**Crystals that contain cobalt: calculated elastic constant C33, bulk modulus and minimum optical phonon frequency**

This memo covers 6 crystals that contain cobalt. For each one the table gives the elastic constant C33, bulk modulus and minimum optical phonon frequency, calculated with SevenNet-0 in SevenNet 0.13.0.

<table>
<tr><th>crystal</th><th>C33 (GPa)</th><th>bulk modulus (GPa)</th><th>min. optical phonon at Γ (cm⁻¹)</th></tr>
<tr><td>Co2PtSi6 (I4/mmm)</td><td>169.80</td><td>138</td><td>55</td></tr>
<tr><td>MnFeCo3Ni3 (R-3m)</td><td>196.88</td><td>129</td><td>112</td></tr>
<tr><td>Ti3Co3Si2Ge (P-6)</td><td>229.54</td><td>167</td><td>92</td></tr>
<tr><td>Ga5Co2Ru3 (R-3m)</td><td>273.16</td><td>183</td><td>75</td></tr>
<tr><td>CoNiMoSi6 (P3m1)</td><td>276.47</td><td>174</td><td>83</td></tr>
<tr><td>AlCo2W (P4/mmm)</td><td>328.15</td><td>229</td><td>109</td></tr>
</table>

I find the highest bulk modulus for AlCo2W, 229 GPa, and the lowest bulk modulus for MnFeCo3Ni3, 129 GPa. Crystals with a higher bulk modulus tend to have a higher elastic constant C33 as well, though not in every case. I find that Co2PtSi6 and MnFeCo3Ni3 break the tendency. Co2PtSi6 has the higher bulk modulus (138 GPa to 129 GPa), while its elastic constant C33, 169.80 GPa, is lower than that of MnFeCo3Ni3, 196.88 GPa.